Calculations with PET-MAD-S 1.6 in UPET gave the maximum zone-centre phonon frequency without LO shift, minimum optical phonon frequency and volume per atom of 8 crystals of space group R-3m, which the table reports.

| crystal | max. phonon at Γ, no LO shift (cm⁻¹) | min. optical phonon at Γ (cm⁻¹) | volume per atom (Å³) |
|---|---|---|---|
| CuAgCl2 | 223 | 41 | 18.610 |
| ScHfN2 | 576 | 183 | 11.496 |
| TiV | 245 | 60 | 15.466 |
| Mg6As3P | 374 | −40 | 22.895 |
| BaSrI2F2 | 219 | 11 | 32.049 |
| Cd2TeSe | 141 | 36 | 25.535 |
| LiBiSe2 | 227 | 55 | 24.275 |
| Sr3Nb2O8 | 861 | −99 | 15.624 |

The volume per atom and the maximum zone-centre phonon frequency without LO shift tend to move in opposite directions: where the volume per atom is larger, the maximum zone-centre phonon frequency without LO shift is mostly lower. Compared with CuAgCl2, Mg6As3P has a larger volume per atom (22.895 Å³ against 18.610 Å³) but a maximum zone-centre phonon frequency without LO shift that is higher (374 cm⁻¹ against 223 cm⁻¹). This pair runs against the tendency. Imaginary phonon frequencies are reported in the table as negative values. Where they occur, the structure is not stable in this form.